Crystals that contain gold and their formation energy, density and volume per atom

For 17 crystals that contain gold we ran vdW-DF-C09 calculations in SIESTA. The table shows the resulting formation energy, density and volume per atom.

```
crystal       structure  formation energy (eV/atom)  density (g/cm³)  volume per atom (Å³)
InAg7AuBi            Pm                        0.06            10.95                19.342
In8AuPd            C222                       -0.13             8.41                24.114
In3AuSb2Te2       P-4m2                       -0.03             6.24                34.575
NiAu2PdSn4        P-3m1                       -0.23            10.48                20.468
LaAuSn           P6_3mc                       -0.86             9.89                25.440
AuSn4              Ccce                       -0.11             8.71                25.614
LaAuGe           P6_3mc                       -0.88             9.77                23.148
AuBiS2             Amm2                       -0.18             9.01                21.648
AuPdBi8            C222                       -0.03            11.48                28.563
Cu3Au3Sn2          Pmm2                        0.00            12.72                16.622
ZnNiAu2          P4/mmm                       -0.13            14.75                14.577
GaInAg7Au            Pm                        0.00            10.88                17.343
Ag2AuBr3           Cmcm                       -0.46             7.63                23.679
InAg7AuPb            Pm                        0.10            11.34                18.652
Ag9Au5             P3m1                       -0.02            13.61                17.047
VAu3         Cu3Au type                        0.12            15.75                16.913
AuPdSn8            C222                       -0.21             8.39                24.795
```

On the whole, a larger volume per atom goes with a lower density in this table. Expect some exceptions. An example that breaks the pattern: AuPdBi8 (volume per atom 28.563 Å³, density 11.48 g/cm³) and AuBiS2 (volume per atom 21.648 Å³, density 9.01 g/cm³). Although the volume per atom of AuPdBi8 is larger, its density is higher.

For AuPdBi8 the heavier atoms decide the comparison. With a mean atomic mass of 197.5 u against 117.5 u for AuBiS2, it ends up denser than AuBiS2 despite its larger volume per atom. The volume per atom ranges from 14.577 Å³ for ZnNiAu2 up to 34.575 Å³ for In3AuSb2Te2.